Here are 14 crystals that contain indium together with their band gaps. These values are calculated, not measured: the method is r2SCAN+D3(BJ), and the program is VASP. Before these calculations, the crystal structures had been relaxed with PBEsol. Note the difference in kind here: the mean atomic mass comes from the formula alone, not from the calculations.

| crystal | mean atomic mass (u) | band gap (eV) |
|---|---|---|
| GaIn2Sb3 (Cmcm) | 110.77 | 0.00 |
| SrIn2Ag (P4/mmm) | 106.28 | 0.00 |
| In2Ag (I4/mmm) | 112.50 | 0.00 |
| In4Sb3N (P-4m2) | 104.82 | 0.00 |
| In3As2N (P3m1) | 84.72 | 0.00 |
| AlIn7Sb5P3 (P3m1) | 95.78 | 0.00 |
| Ga3In2As5 (R3m) | 81.34 | 0.22 |
| Ga3InAs4 (Amm2) | 77.96 | 0.38 |
| In2AsP (R3m) | 83.88 | 0.56 |
| GaIn2N3 (Cmcm) | 56.90 | 0.57 |
| In2AsP (P-4m2) | 83.88 | 0.62 |
| GaInAsP (R3m) | 72.61 | 0.79 |
| Ga2In3As2P3 (Imm2) | 72.67 | 0.80 |
| InAlSb2 (F-43m) | 96.33 | 0.97 |

The band gap alone does not settle the mean atomic mass. For In2AsP (R3m) and GaIn2N3, the band gap is 0.56 eV and 0.57 eV, nearly equal, but the mean atomic mass is 83.88 u and 56.90 u. Now compare band gap with mean atomic mass. On the whole, the crystals with a larger band gap are the ones whose mean atomic mass is lower.

Compare InAlSb2 and Ga3InAs4. InAlSb2 has the larger band gap, 0.97 eV against 0.38 eV. But its mean atomic mass, 96.33 u, is higher than the 77.96 u of Ga3InAs4. If we pick out the 5 crystals that contain phosphorus, their mean band gap is 0.55 eV, compared with 0.24 eV for the remaining ones.